**Calculated band gaps across crystals that contain zinc**

Calculations with PBEsol0 in PySCF supply the band gaps of 6 crystals that contain zinc, which the following table sets side by side. Before these calculations, PBE relaxes the crystal structures. Unlike the other columns, the mean atomic mass needs no calculation beyond the formula itself.

```
crystal,structure,band gap (eV),mean atomic mass (u)
Zn2SeS,R3m,2.80,60
Zn2Hg2SeS3,Pmm2,1.53,88
ZnSe,zinc blende,2.52,72
ZnCdHg2SeS3,Pmm2,1.41,94
ZnCdSeS,Pm,2.21,72
Zn2TeSe,P3m1,1.60,84
```

Zn2SeS has the largest band gap in the table, 2.80 eV, while ZnCdHg2SeS3 has the smallest, 1.41 eV. The table shows an opposing tendency: a larger band gap usually goes with a lower mean atomic mass.